We calculated the elastic constant C13, elastic constant C33, mean nearest-neighbour distance and elastic constant C12 of 7 crystals of four elements with SevenNet-l3i5. The calculations were run in SevenNet, and the results are collected in the table below.

```
crystal             C13 (GPa)  C33 (GPa)  mean nearest-neighbour distance (Å)  C12 (GPa)
Rb2ZnPtCl6 (P-3m1)          8         43                                 2.70         12
Li2NbSbS6 (R3)             23         52                                 2.42         26
ZrNbSi2O8 (I-4m2)         151        463                                 1.72         85
HfSiSnC (P3m1)             54        252                                 2.11         89
Mn2ZnNi4Si (R-3m)          92        252                                 2.42        107
Sc2CoGeN4 (P-6m2)         140        205                                 1.99        170
TiV4CN4 (P3m1)            133        830                                 2.05        264
```

The largest mean nearest-neighbour distance in the table belongs to Rb2ZnPtCl6 (2.70 Å). The smallest mean nearest-neighbour distance belongs to ZrNbSi2O8 (1.72 Å). As a rule, crystals with a larger mean nearest-neighbour distance have a lower elastic constant C13, though the tendency is not strict. Mn2ZnNi4Si and HfSiSnC show an exception. The mean nearest-neighbour distance is larger for Mn2ZnNi4Si (2.42 Å, against 2.11 Å for HfSiSnC), yet the elastic constant C13 of Mn2ZnNi4Si is higher: 92 GPa against 54 GPa.